**Density and mean nearest-neighbour distance for crystals of space group R-3m**

We calculated the density and mean nearest-neighbour distance for 10 crystals of space group R-3m with r2SCAN in the unnamed plane-wave code, and the results are listed below.

| crystal | density (g/cm³) | mean nearest-neighbour distance (Å) |
|---|---|---|
| Ta6V7 | 11.824 | 2.63 |
| Ta2Al3Cu | 9.438 | 2.61 |
| Ni | 9.236 | 2.46 |
| Y3In2N5 | 6.818 | 2.39 |
| AlCuS2 | 3.470 | 2.20 |
| Nb2CN | 7.939 | 2.20 |
| Sc3AlN4 | 4.268 | 2.18 |
| YAgO2 | 5.759 | 2.11 |
| Mg6ZnO7 | 4.098 | 2.10 |
| SiC4 | 3.335 | 1.61 |

As a general tendency, the density is higher where the mean nearest-neighbour distance is larger. Here is one case that does not fit: the mean nearest-neighbour distance is 2.20 Å for AlCuS2 and 2.11 Å for YAgO2, while the density is 3.470 g/cm³ for AlCuS2 and 5.759 g/cm³ for YAgO2, so AlCuS2 has the lower density of the two. Of all the crystals in the table, Ta6V7 has the highest density, 11.824 g/cm³, and SiC4 has the lowest, 3.335 g/cm³. For Nb2CN, the mean nearest-neighbour distance is 2.20 Å and the density is 7.939 g/cm³. For Sc3AlN4, the mean nearest-neighbour distance is close at 2.18 Å, but the density is clearly different at 4.268 g/cm³.